Calculated values of the maximum shift of a host atom and outward shift of the neighbours are reported for 11 point defects in crystals that contain titanium. The unnamed code was used throughout, with PBE+D3(BJ) as the method.

```
crystal    crystal structure                                                                               defect  max. shift of a host atom (Å)  mean outward shift of neighbours (Å)
TiCl3                    R-3                                                         Ti vacancy, cell of 31 atoms                          0.226                                 0.051
TiTaSe4                P-6m2                                          Se vacancy (next to 3 Ta), cell of 23 atoms                          0.457                                 0.225
TiSnSeS3                P3m1  S vacancy (site 1 of 3), +1.6% biaxial strain in the (0001) plane, cell of 23 atoms                          0.740                                -0.016
TiPt3Se7S                 Pm                                  Pt vacancy (next to 2 S and 4 Se), cell of 23 atoms                          0.544                                -0.062
TiS3                  P2_1/m                                                         Ti vacancy, cell of 31 atoms                          0.235                                 0.012
TiNbS4                 P-6m2                                                         Nb vacancy, cell of 23 atoms                          0.066                                 0.053
Ti2SeS3                 P3m1                                            S vacancy (site 3 of 3), cell of 23 atoms                          0.160                                 0.155
TiReMo2S8               Pmm2                                    Ti-on-Mo antisite (site 1 of 2), cell of 24 atoms                          0.019                                -0.005
TiSn2Se6               P-3m1                                                  Sn-on-Ti antisite, cell of 36 atoms                          0.133                                 0.130
TiPtSe4                P-3m1                                           Se vacancy (site 2 of 4), cell of 35 atoms                          0.064                                -0.038
TiS2               CdI2 type                                                   S-on-Ti antisite, cell of 27 atoms                          0.090                                -0.082
```

When the outward shift of the neighbours is compared with the maximum shift of a host atom, no clear pattern emerges. Averaged over the 6 crystals that contain selenium, the maximum shift of a host atom is 0.350 Å. For the rest of the table, the average is 0.127 Å.